Calculated effective electron mass, birefringence and refractive index for crystals of three elements

For this report, 12 crystals of three elements were studied. Their effective electron mass, birefringence and refractive index, as calculated with PBEsol in VASP 6.6.1, are shown in the table.

| crystal | electron mass (mₑ) | birefringence, extraordinary less ordinary index | long-wavelength refractive index |
|---|---|---|---|
| LaLuO3 (P6_3/mmc) | 0.428 | -0.036 | 2.07 |
| K5ICl4 (R-3m) | 0.417 | -0.015 | 1.59 |
| NaAsF6 (R-3) | 0.781 | -0.001 | 1.37 |
| K2PdF6 (Fm-3m) | 1.977 | 0.000 | 1.54 |
| KSbF6 (Fm-3m) | 1.109 | 0.000 | 1.29 |
| Li3AgCl4 (Pm-3m) | 0.324 | 0.000 | 1.91 |
| SiSn6O8 (F-43m) | 0.447 | 0.000 | 2.40 |
| Cs3LiBr4 (Pm-3m) | 0.462 | 0.000 | 1.65 |
| CsRb2Cl3 (P-3m1) | 0.353 | 0.001 | 1.68 |
| SrCa2S3 (P-3m1) | 0.397 | 0.004 | 2.26 |
| Si7SnC8 (P3m1) | 0.383 | 0.092 | 2.75 |
| Li2CN2 (I4/mmm) | 0.741 | 0.452 | 1.66 |

Looking at the effective electron mass, the two ends of the range are K2PdF6 with 1.977 mₑ and Li3AgCl4 with 0.324 mₑ. As a rough trend, the refractive index is lower for crystals whose effective electron mass is larger. SiSn6O8 and CsRb2Cl3 go against this tendency. SiSn6O8 has the larger effective electron mass of the two (0.447 mₑ against 0.353 mₑ), but its refractive index (2.40) is higher than that of CsRb2Cl3 (1.68).